### A table of band gap, lattice parameter a and density for crystals of space group Pn-3m

The following table gives calculated values for the band gap, lattice parameter a and density of 11 crystals of space group Pn-3m. The calculations were carried out in VASP 6.6.1 with LDA. Unlike the other columns, the mean atomic mass does not come from the calculations but from the formula of each crystal.

\begin{tabular}{lrrrr}
\hline
crystal & mean atomic mass (u) & band gap (eV) & a (Å) & density (g/cm³) \\
\hline
Cd3As2 & 97 & 0.0 & 6.27 & 6.56 \\
Bi2O3 & 93 & 0.0 & 5.47 & 9.43 \\
Na2O & 21 & 0.7 & 4.91 & 1.74 \\
Cu2O & 48 & 0.7 & 4.18 & 6.50 \\
Ag2O3 & 53 & 0.0 & 4.94 & 7.28 \\
In2Se & 103 & 0.0 & 6.47 & 3.78 \\
Cu2S & 53 & 1.3 & 4.83 & 4.70 \\
Mg3As2 & 45 & 0.7 & 6.10 & 3.25 \\
Cu2O3 & 35 & 0.0 & 4.58 & 6.05 \\
Li2O3 & 12 & 0.0 & 4.34 & 2.52 \\
Cu2Se & 69 & 1.7 & 5.09 & 5.19 \\
\hline
\end{tabular}

The table suggests a connection between lattice parameter a and mean atomic mass. Crystals with a larger lattice parameter a usually show a higher mean atomic mass as well. Not every crystal fits this picture. For Na2O the lattice parameter a is 4.91 Å, which is larger than the 4.18 Å of Cu2O, but for Cu2O the mean atomic mass is 48 u, and that of Na2O, 21 u, is lower. The series Cu2O 4.18 Å, Cu2S 4.83 Å, Cu2Se 5.09 Å is instructive. Only one element changes, moving down a group of the periodic table, and the lattice parameter a rises at every step.

Because LDA usually gives slightly smaller volumes than are measured, the densities it gives are slightly too high.